Computed Young's modulus and maximum zone-centre phonon frequency without LO shift for crystals of space group Cmmm that contain fluorine

For 12 crystals of space group Cmmm that contain fluorine, the Young's modulus and maximum zone-centre phonon frequency without LO shift given below were calculated at the SevenNet-0 level using SevenNet.

<table>
<tr><th>crystal</th><th>Young's modulus (GPa)</th><th>max. phonon at Γ, no LO shift (cm⁻¹)</th></tr>
<tr><td>FeNiF4</td><td>80</td><td>488.4</td></tr>
<tr><td>MgZnF4</td><td>103</td><td>483.8</td></tr>
<tr><td>FeCoF4</td><td>65</td><td>453.9</td></tr>
<tr><td>CoNiF4</td><td>71</td><td>428.6</td></tr>
<tr><td>MgCoF4</td><td>76</td><td>420.2</td></tr>
<tr><td>MnFeF4</td><td>60</td><td>416.8</td></tr>
<tr><td>CoPdF4</td><td>52</td><td>388.7</td></tr>
<tr><td>NiAgF4</td><td>34</td><td>379.3</td></tr>
<tr><td>Na2YS2F</td><td>58</td><td>374.5</td></tr>
<tr><td>Na2YSe2F</td><td>61</td><td>290.2</td></tr>
<tr><td>Na2PrTe2F</td><td>39</td><td>165.1</td></tr>
<tr><td>Na2YTe2F</td><td>41</td><td>162.1</td></tr>
</table>

A higher Young's modulus is, for the most part, accompanied by a higher maximum zone-centre phonon frequency without LO shift. The tendency does not hold for Na2YSe2F and CoPdF4. Although Na2YSe2F has a higher Young's modulus (61 GPa, against 52 GPa for CoPdF4), its maximum zone-centre phonon frequency without LO shift of 290.2 cm⁻¹ is lower than the 388.7 cm⁻¹ of CoPdF4. The highest maximum zone-centre phonon frequency without LO shift in the table belongs to FeNiF4 (488.4 cm⁻¹). The lowest belongs to Na2YTe2F (162.1 cm⁻¹).